Consider the following 9 crystals that contain silicon. Their band gap, effective electron mass and effective hole mass were calculated using VASP 6.6.1 at the AM05 level, and the results are given in the table. Before these calculations were made, each structure was relaxed using r2SCAN. We should add that the mean atomic mass comes from the formula of each crystal rather than from the calculations.

| crystal | structure | band gap (eV) | mean atomic mass (u) | electron mass (mₑ) | hole mass (mₑ) |
|---|---|---|---|---|---|
| Ag2SiTe3 | Cmc2_1 | 0.45 | 104.4 | 0.1 | 0.5 |
| SiCN2 | Pmn2_1 | 1.52 | 17.0 | 0.6 | 0.6 |
| Si8Ge7C | C2 | 0.31 | 46.6 | 0.3 | 0.2 |
| Cs2SiCl3F3 | Fmm2 | 4.77 | 50.8 | 0.6 | 1.5 |
| SiGeO4 | P-42_1m | 3.17 | 27.5 | 0.4 | 1.3 |
| BeAl2SiAs4 | I-42m | 1.13 | 48.8 | 0.3 | 0.2 |
| ZrSi2GeO8 | C2/m | 2.95 | 29.0 | 0.9 | 1.5 |
| Si2Ge3SnN8 | Pm | 2.32 | 36.1 | 0.3 | 1.4 |
| SiC | R3m | 1.84 | 20.0 | 0.3 | 0.6 |

- Of the crystals listed, 3 contain carbon. Their mean effective hole mass is 0.5 mₑ, against 1.1 mₑ for the others.
- The band gap and the effective hole mass broadly rise together: the crystals with a larger band gap are, for the most part, those with a larger effective hole mass.
- Compare SiGeO4 with ZrSi2GeO8: SiGeO4 has the larger band gap, 3.17 eV as against 2.95 eV, and yet its effective hole mass (1.3 mₑ) is smaller than that of ZrSi2GeO8 (1.5 mₑ).